I have now computed elastic constant C44 and volume per atom for 10 crystals that contain yttrium with PBEsol, running the unnamed code, and the results are collected in the following table. The mean atomic mass in the table is not a calculated result. It follows directly from the formula of each crystal.

| crystal | structure | C44 (GPa) | volume per atom (Å³) | mean atomic mass (u) |
|---|---|---|---|---|
| YCuTe2 | I-42d | 6 | 31.9 | 101.91 |
| Y4InAgHg2 | R-3m | 25 | 24.5 | 122.44 |
| YIn3 | Cu3Au type | 32 | 23.8 | 108.34 |
| Y4ScAs5 | I4/m | 39 | 23.0 | 77.52 |
| Y3MgO | Pm-3m | 55 | 21.8 | 61.40 |
| Y2ZnPt | P4/mmm | 42 | 21.2 | 109.57 |
| LuYCu2 | Heusler | 43 | 19.3 | 97.74 |
| YPt3 | Cu3Au type | 106 | 16.8 | 168.54 |
| YInO3 | R32 | 60 | 13.6 | 50.34 |
| YScO3 | R32 | 73 | 12.9 | 36.37 |

Broadly, a crystal with a higher elastic constant C44 has a smaller volume per atom in these results. The trend fails for Y3MgO and Y2ZnPt. Y3MgO leads in elastic constant C44, 55 GPa to 42 GPa, and yet its volume per atom of 21.8 Å³ is larger than the 21.2 Å³ of Y2ZnPt. I find the highest elastic constant C44 for YPt3, at 106 GPa, and the lowest elastic constant C44 for YCuTe2, at 6 GPa.